Calculated Young's modulus and entropy at 298 K of crystals that contain zinc

Calculations with PET-OMAD-S in UPET yielded the Young's modulus and entropy at 298 K of 15 crystals that contain zinc, which are listed below.

```
crystal           structure  Young's modulus (GPa)  entropy at 298 K (J/(K·mol of atoms))
K2MgZnF6              Fm-3m                  101.3                                  27.68
Li2ZnSnS4             I-42m                   48.6                                  27.48
ZnBeS2                  R3m                  112.4                                  22.12
BaZn                   R-3m                   37.9                                  53.08
KZnSb                P4/nmm                   35.5                                  44.18
NaZnP                P4/nmm                   67.9                                  32.42
Zn2SeS                 P3m1                   81.8                                  32.97
Zn3CdS4               P-43m                   75.6                                  31.08
KZnF3      cubic perovskite                   94.0                                  30.63
MgZnAg2             Heusler                   68.3                                  40.20
ZnAu              CsCl type                   58.3                                  47.33
Sc2ZnCd             Heusler                   86.7                                  38.09
ZnAl2Se4                I-4                   66.0                                  33.07
ZnGa2S4                 I-4                   75.4                                  28.65
ZnO               rock salt                  188.0                                  24.25
```

The highest Young's modulus in the table is that of ZnO, at 188.0 GPa, whereas KZnSb, at 35.5 GPa, has the lowest. As a rule, though not without exceptions, crystals whose entropy at 298 K is higher have a lower Young's modulus. An exception is Sc2ZnCd: its entropy at 298 K (38.09 J/(K·mol of atoms)) is higher than that of Li2ZnSnS4 (27.48 J/(K·mol of atoms)), yet its Young's modulus (86.7 GPa) is higher than that of Li2ZnSnS4 (48.6 GPa).